The minimum direct gap and effective electron mass of 10 crystals that contain oxygen are listed in the table below. All values were calculated at the LDA level with Quantum ESPRESSO.

```
crystal                   minimum direct gap (eV)  electron mass (mₑ)
MgSiO3 (Pbcn)                               4.794               0.438
SrCaHf2O6 (P4/mmm)                          3.802               0.473
SiGeN2O (Cm)                                3.685               0.467
La2AlGaO6 (P4/mmm)                          3.569               0.525
KTaO3 (cubic perovskite)                    2.740               0.378
Sr2HfTiO6 (P4/m)                            2.700               0.618
AlInO3 (C2/m)                               2.249               0.275
Zr2TeSO2 (P2_1)                             1.948               0.908
HfTiSn2O6 (Fm-3m)                           1.735               0.237
Cu3AgO2 (Cmce)                              0.557               0.818
```

The largest effective electron mass in the table is found for Zr2TeSO2 (0.908 mₑ), and the smallest for HfTiSn2O6 (0.237 mₑ). No consistent trend linking the effective electron mass to the minimum direct gap can be identified from the values listed.